The minimum direct gaps of 8 crystals of space group P4/nmm were calculated with LDA, using GPAW, and are collected in the table. The geometries used here come from relaxations with PBEsol. Unlike the other columns, the mean atomic mass comes directly from the formula.

| crystal | minimum direct gap (eV) | mean atomic mass (u) |
|---|---|---|
| KMnBi | 0.50 | 101.01 |
| CuBiSeO | 0.34 | 91.87 |
| BaZnAsF | 0.15 | 74.16 |
| CsKInAgCl6 | 0.62 | 60.74 |
| NaMgSb | 1.03 | 56.35 |
| KTiBiO4 | 2.50 | 51.42 |
| KLaTiO4 | 2.51 | 41.41 |
| LiBeP | 1.69 | 15.64 |

KLaTiO4 has the largest minimum direct gap in the table (2.51 eV) and BaZnAsF the smallest (0.15 eV). The mean atomic mass tends to fall as the minimum direct gap rises. The tendency does not hold for KMnBi and BaZnAsF. Although KMnBi has the larger minimum direct gap of the two (0.50 eV, 0.15 eV), its mean atomic mass of 101.01 u is higher than the 74.16 u of BaZnAsF. Crystals that contain oxygen (3 of them) have an average minimum direct gap of 1.78 eV, and the others one of 0.80 eV.